Crystals of space group C222 that contain arsenic: mean nearest-neighbour distance, lattice parameter c and lattice parameter b

Here are 6 crystals of space group C222 that contain arsenic. For each I give the mean nearest-neighbour distance, lattice parameter c and lattice parameter b as I calculated them at the MACE-MPA-0+D3(BJ) level with MACE.

```
crystal      mean nearest-neighbour distance (Å)   c (Å)   b (Å)
Al2Ga3InAs6                                 2.47  5.7424  17.265
Al2InAs3                                    2.49  5.8150  17.408
AlGa5As6                                    2.45  5.6748  17.022
AlGa3In2As6                                 2.50  5.8523  17.435
Ga2InAs3                                    2.50  5.8573  17.456
Al6Sb4AsP                                   2.52  5.9216  17.839
```

I get the largest lattice parameter c for Al6Sb4AsP (5.9216 Å) and the smallest lattice parameter c for AlGa5As6 (5.6748 Å). The ranking by lattice parameter b and the ranking by lattice parameter c are identical for every crystal in the table.